Computed volume per atom, formation energy and density for crystals that contain tungsten

This table gives calculated volume per atom, formation energy and density for 7 crystals that contain tungsten. The calculations used PBE and were run in VASP.

| crystal | structure | volume per atom (Å³) | formation energy (eV/atom) | density (g/cm³) |
|---|---|---|---|---|
| ReW3 | P4_2/mmc | 16.07 | 0.12 | 19.05 |
| Ru11W | R32 | 13.96 | −0.01 | 12.84 |
| ZrWMo2N4 | P-3m1 | 10.64 | −0.57 | 10.20 |
| TaW3Si8 | Pmmm | 13.93 | −0.36 | 9.51 |
| NbWSi4 | Amm2 | 14.46 | −0.17 | 7.45 |
| CrAl5CuW | P4/mmm | 14.22 | −0.13 | 6.34 |
| ReWMoS9 | P3m1 | 27.02 | 0.06 | 3.86 |

Values of the volume per atom extend from 27.02 Å³ in the case of ReWMoS9 to 10.64 Å³ in the case of ZrWMo2N4. Across the table, the formation energy is usually higher where the volume per atom is larger. Compared with Ru11W, NbWSi4 has a larger volume per atom (14.46 Å³ versus 13.96 Å³) but a lower formation energy (−0.17 eV/atom versus −0.01 eV/atom), contrary to the general pattern. A similar volume per atom, 13.96 Å³ for Ru11W and 13.93 Å³ for TaW3Si8, does not imply a similar formation energy here, since the values are −0.01 eV/atom and −0.36 eV/atom. Such calculations leave open whether all the crystals listed can be made, and some exist only as theoretical structures.